# Maximum zone-centre phonon frequency without LO shift, elastic constant C44 and density across crystals of space group P-6m2

For 12 crystals of space group P-6m2, the table gives maximum zone-centre phonon frequency without LO shift, elastic constant C44 and density. Everything in it was computed with PET-OMat-S in UPET.

| crystal | max. phonon at Γ, no LO shift (cm⁻¹) | C44 (GPa) | density (g/cm³) |
|---|---|---|---|
| K6AsP | 146.8 | 4.98 | 1.887 |
| CaMg4Sc | 330.1 | 15.26 | 1.965 |
| Rb6AsP | 129.2 | 4.02 | 2.938 |
| CsBa2PCl2 | 248.2 | 9.54 | 3.671 |
| Cs6AsP | 113.6 | 3.38 | 3.758 |
| V2CuAuS4 | 478.5 | 22.11 | 6.117 |
| Sr2AgAuP2 | 231.5 | 28.89 | 6.339 |
| Al2Ni7Si2 | 425.6 | 51.89 | 6.637 |
| V2CuAuSe4 | 358.6 | 11.87 | 7.253 |
| Ni2CuSn | 278.2 | 53.21 | 8.118 |
| AlCo6W | 348.0 | 76.96 | 10.251 |
| NiRu11 | 259.7 | 138.69 | 11.931 |

Of all the crystals listed, NiRu11 has the highest elastic constant C44 and Cs6AsP the lowest elastic constant C44: 138.69 GPa and 3.38 GPa, respectively. There is a general tendency for the density to be higher where the elastic constant C44 is higher, with some exceptions. One exception is CaMg4Sc compared with Cs6AsP: the elastic constant C44 of CaMg4Sc is higher (15.26 GPa against 3.38 GPa), but its density is lower, at 1.965 g/cm³ against 3.758 g/cm³. Likewise for V2CuAuS4 and V2CuAuSe4, the elastic constant C44 is higher for V2CuAuS4 (22.11 GPa, compared with 11.87 GPa for V2CuAuSe4), and still the density of V2CuAuS4 is lower (6.117 g/cm³, compared with 7.253 g/cm³). Taking the 3 crystals that contain nickel as one group, their mean elastic constant C44 is 81.26 GPa, while the other crystals average 19.67 GPa. Down one group of the periodic table, K6AsP 4.98 GPa, Rb6AsP 4.02 GPa, Cs6AsP 3.38 GPa, the elastic constant C44 drops at each step.